Results for films with (11-20) faces that contain oxygen: ionisation energy, minimum direct gap and electron affinity

Here we look at 8 films with (11-20) faces that contain oxygen. For each one the table gives ionisation energy, minimum direct gap and electron affinity, calculated with LDA using VASP. The atomic positions and cell shapes had already been relaxed with PBEsol. The present calculations start from those structures.

<table>
<tr><th>crystal</th><th>crystal structure</th><th>film</th><th>ionisation energy (eV)</th><th>minimum direct gap (eV)</th><th>electron affinity (eV)</th></tr>
<tr><td>ScGaHgO4(11-20)</td><td>R3m</td><td>8.3 Å</td><td>6.45</td><td>1.61</td><td>4.910</td></tr>
<tr><td>Y2SO2(11-20)</td><td>P-3m1</td><td>5.6 Å</td><td>4.45</td><td>2.04</td><td>2.480</td></tr>
<tr><td>CuScO2(11-20)</td><td>–</td><td>10 Å, Sc at the surface</td><td>4.67</td><td>2.29</td><td>2.381</td></tr>
<tr><td>AlGaO3(11-20)</td><td>R-3</td><td>9.8 Å</td><td>7.40</td><td>2.28</td><td>5.114</td></tr>
<tr><td>In2CO(11-20)</td><td>P-6m2</td><td>3.9 Å</td><td>5.10</td><td>1.03</td><td>4.880</td></tr>
<tr><td>NaLaO2(11-20)</td><td>R-3m</td><td>7.3 Å</td><td>4.02</td><td>2.55</td><td>1.562</td></tr>
<tr><td>AlInO3(11-20)</td><td>R3c</td><td>10.3 Å</td><td>6.97</td><td>1.82</td><td>5.147</td></tr>
<tr><td>LiBiO3(11-20)</td><td>R-3c</td><td>10.8 Å</td><td>7.63</td><td>0.17</td><td>7.464</td></tr>
</table>

LiBiO3(11-20) has the highest ionisation energy in the table, 7.63 eV. At the other end, NaLaO2(11-20) has the lowest ionisation energy, 4.02 eV. For most crystals here, the ionisation energy and the electron affinity change in the same direction. A higher ionisation energy usually comes with a larger electron affinity. The tendency does not hold everywhere. Take CuScO2(11-20) and Y2SO2(11-20). The ionisation energy of CuScO2(11-20) is 4.67 eV and that of Y2SO2(11-20) is 4.45 eV, so CuScO2(11-20) has the higher ionisation energy. Even so, the electron affinity of CuScO2(11-20) is smaller than that of Y2SO2(11-20), 2.381 eV compared with 2.480 eV.